The table below lists the volume per atom, density and band gap of 11 crystals that contain oxygen, as calculated with PBE in CP2K.

\begin{tabular}{lrrr}
\hline
crystal & volume per atom (Å³) & density (g/cm³) & band gap (eV) \\
\hline
IrRu3O8 (Cmmm) & 10.76 & 8.02 & 0.0 \\
HfIrRu2O8 (C2/m) & 11.28 & 8.60 & 0.0 \\
PtO2 (rutile) & 11.40 & 11.03 & 0.0 \\
HfTi2GeO8 (P2) & 12.18 & 5.40 & 2.8 \\
Ba2TiMoO6 (P4/mmm) & 13.41 & 6.37 & 0.0 \\
CaRuSO2 (P4/mmm) & 15.19 & 4.49 & 0.0 \\
VGaSb4O10 (Cm) & 15.72 & 5.07 & 2.2 \\
LuAlBi2O6 (R3) & 16.33 & 7.28 & 2.6 \\
AlPO4 (P6\_3mc) & 17.91 & 1.88 & 5.3 \\
Zr2SiGeO8 (C2) & 24.85 & 2.29 & 4.6 \\
ZnWO4 (F-43m) & 26.40 & 3.28 & 5.1 \\
\hline
\end{tabular}

Among the crystals in the table, ZnWO4 has the largest volume per atom, at 26.40 Å³, while IrRu3O8 has the smallest, at 10.76 Å³. A higher density is usually accompanied by a smaller volume per atom in this table.

Not every pair follows the trend. PtO2, whose density is higher than that of IrRu3O8 (11.03 g/cm³ versus 8.02 g/cm³), has a volume per atom of 11.40 Å³, which is larger than the 10.76 Å³ found for IrRu3O8. The higher density of PtO2 compared with IrRu3O8, despite its larger volume per atom, follows from the mean atomic mass, which is 75.69 u for PtO2 and 51.95 u for IrRu3O8. Averaged over the 3 crystals that contain ruthenium, the volume per atom is 12.41 Å³. For the remaining crystals the average is 17.27 Å³.

Whether each of these crystals can actually be made is not settled by such calculations, and some are known only on paper.